# C-axis product of resistivity and mean free path and Drude plasma energy calculated for crystals of space group P4/mmm

The table below lists the c-axis product of resistivity and mean free path and Drude plasma energy of 10 crystals of space group P4/mmm. All values were calculated with PBEsol in the unnamed code.

| crystal | c-axis product of resistivity and mean free path (×10⁻¹⁶ Ω m²) | Drude plasma energy (eV) |
|---|---|---|
| TaVW2 | 5.882 | 7.8 |
| CuPt | 8.437 | 6.8 |
| Al2Ir | 15.870 | 6.7 |
| ZrHfSiGe | 37.465 | 2.6 |
| PtRh | 3.114 | 9.2 |
| TiAl2Ru3 | 7.964 | 6.1 |
| In4NiAu | 11.740 | 7.1 |
| TaAl2W | 9.175 | 6.4 |
| ZrVSi2 | 12.411 | 3.5 |
| ZrHfC2 | 29.102 | 3.3 |

It can be seen that c-axis product of resistivity and mean free path and Drude plasma energy mostly run in opposite directions: the crystals with a larger c-axis product of resistivity and mean free path usually have a lower Drude plasma energy. The trend does not hold everywhere. Compared with TiAl2Ru3, In4NiAu has a larger c-axis product of resistivity and mean free path (11.740 ×10⁻¹⁶ Ω m² against 7.964 ×10⁻¹⁶ Ω m²), but its Drude plasma energy is higher (7.1 eV against 6.1 eV). If only the 3 crystals that contain zirconium are considered, a mean c-axis product of resistivity and mean free path of 26.326 ×10⁻¹⁶ Ω m² is obtained, compared with 8.883 ×10⁻¹⁶ Ω m² for the remaining crystals.